Crystals of four elements, calculated net spin moment per atom and density

For 16 crystals of four elements, the net spin moment per atom and density given below were calculated with RPBE, using SIESTA.

| crystal | structure | net moment per atom (μB) | density (g/cm³) |
|---|---|---|---|
| ZrRuPb2O6 | P4mm | 0.19 | 8.3 |
| La2FeBiO6 | P-6m2 | 0.47 | 6.2 |
| Ti2MnCdO6 | R-3 | 0.50 | 5.0 |
| Cs2BaTiS4 | P-3m1 | 0.08 | 3.8 |
| AlCoNiIr | F-43m | 0.57 | 10.9 |
| HfNbV2O8 | P2 | 0.25 | 5.4 |
| AlCoAgIr | F-43m | 0.36 | 10.9 |
| Zr3CoPd2Ge3 | Amm2 | 0.08 | 8.1 |
| CoPd4PtSi3 | Pm | 0.13 | 9.8 |
| LaFeBiO | P4/nmm | 0.76 | 7.7 |
| MnCu2SnS4 | I-4 | 0.62 | 4.1 |
| HfTiV2O8 | P2 | 0.17 | 5.1 |
| Co2Ni2PtSi3 | Pm | 0.19 | 8.4 |
| HfNi2SnO6 | R3 | 0.40 | 7.1 |
| Ti2MnCdO6 | R3 | 0.50 | 5.0 |
| HfTiNi2O6 | R3 | 0.40 | 6.5 |

In this table the net spin moment per atom and the density show no clear relation. The 3 crystals that contain manganese have a mean net spin moment per atom of 0.54 μB, the others a mean of 0.31 μB.